Crystals of space group P-3m1: densities of states near the Fermi level

We use GPAW 26.7.0 with SCAN to calculate the densities of states near the Fermi level of 7 crystals of space group P-3m1. The table shows the results. The crystal structures come from an earlier relaxation with PBEsol. The column for mean atomic mass needs no calculation, since the formula alone determines it.

```
crystal  DOS within 0.2 eV of the Fermi level (states/eV per atom)  mean atomic mass (u)
AlMoN2                                                        0.27                  37.7
HfTi2N3                                                       0.34                  52.7
Cu3P                                                          0.24                  55.4
AlWN2                                                         0.22                  59.7
GaIn2P3                                                       0.47                  65.4
ZrTa2C3                                                       0.27                  81.5
Au3P                                                          0.28                 155.5
```

In this table, the mean atomic mass and the density of states near the Fermi level show no clear relation. GaIn2P3 has the highest density of states near the Fermi level in the table (0.47 states/eV per atom), and AlWN2 has the lowest density of states near the Fermi level (0.22 states/eV per atom).